## Crystals that contain antimony: effective electron mass and band gap

We calculated the effective electron mass and band gap of 9 crystals that contain antimony. The method was LDA, and the program was SIESTA 5.4.2. Unlike the other columns, the mean atomic mass is not computed. It is fixed by the composition.

```
crystal     structure  electron mass (mₑ)  band gap (eV)  mean atomic mass (u)
CaSb2O6         P-31m               0.374          2.435                 42.18
Sb2CO5           Imm2               0.536          0.965                 41.94
Bi3SbTe3S3        R3m               0.339          0.447                122.77
Li3Sb        P6_3/mmc               0.265          0.341                 35.65
InBi2SbS6         R3m               0.243          0.404                 84.69
SbSBr            Pnma               0.317          1.355                 77.91
InSb2BrO4      P4/mmm               0.223          0.673                 62.78
ScAlSb2O6        Pmm2               0.306          0.793                 41.15
NaLi2Sb        P6_3mc               0.313          0.760                 39.66
```

Of all crystals listed, CaSb2O6 has the largest band gap (2.435 eV). Li3Sb has the smallest band gap (0.341 eV). Crystals with a larger effective electron mass tend to have a larger band gap. The trend is not strict. The trend does not hold for Bi3SbTe3S3 and ScAlSb2O6. Bi3SbTe3S3 has a larger effective electron mass than ScAlSb2O6 (0.339 mₑ and 0.306 mₑ). Its band gap of 0.447 eV is still smaller than the 0.793 eV of ScAlSb2O6. Averaged over the 4 crystals that contain oxygen, the band gap is 1.216 eV. Averaged over the rest, it is 0.661 eV.